Using UPET with PET-MAD-S 1.6, we computed the distance to the site's neighbours and change in volume per atom of 19 point defects in crystals that contain germanium. The table gives the values.

```
crystal     crystal structure                                                                defect  mean distance to neighbours (Å)  change in volume (%)
Si4GeC3                 P-43m                                             P-doped, cell of 32 atoms                           2.2651                  3.37
Si3Ge2C                  P3m1                                            Sb-doped, cell of 24 atoms                           2.4900                  2.45
Si3Ge4Sn                 Amm2                     12.5% Sb, +2.4% biaxial strain in the (001) plane                           2.6534                  2.20
SiGe7                    P3m1                                            In-doped, cell of 32 atoms                           2.5593                  2.02
SiGeO4                   Cmmm                                            Ga-doped, cell of 24 atoms                           1.9316                  1.63
Ti3GeC2              P6_3/mmc                                                              16.7% Sn                           2.9792                  1.47
SiGe2                    P3m1                                                                25% Ga                           2.4459                  1.28
SiGe11                     Cm                                            As-doped, cell of 24 atoms                           2.5117                  0.79
Si11Ge                     C2                                            Ga-doped, cell of 36 atoms                           2.3905                  0.53
SiGe2Pb                   R3m                                            Bi-doped, cell of 28 atoms                           2.7294                  0.52
Ge2Sn3                     Cm                                            Sb-doped, cell of 30 atoms                           3.1561                  0.31
V3Ge                    Pm-3n                                            Ga-doped, cell of 32 atoms                           2.6610                  0.14
ZrTiSi2Ge2                 P2                                            Hf-doped, cell of 24 atoms                           2.8117                 -0.52
Si7Ge                      Pm                                             P-doped, cell of 32 atoms                           2.3609                 -0.61
GeTe                       Cm  C-doped, −1.5% biaxial strain in the (11-20) plane, cell of 32 atoms                           2.9063                 -0.99
Si5Ge                  Cmc2_1                                                                 25% P                           2.3489                 -1.20
Ga13Ge2                  R-3m                                             N-doped, cell of 30 atoms                           1.7417                 -1.39
Si2Ge                    P3m1                                             B-doped, cell of 54 atoms                           2.0916                 -1.65
ZrHfGe2S8                P422                                                               6.25% N                           1.8637                 -1.94
```

The change in volume per atom was largest for P-doped Si4GeC3 (3.37 %) and smallest for ZrHfGe2S8 with 6.25% N (-1.94 %). Across the table, the change in volume per atom gave no clear indication of the distance to the site's neighbours. We split the table into the 3 crystals that contain carbon and the rest. Their mean changes in volume per atom were 2.43 % and 0.07 %.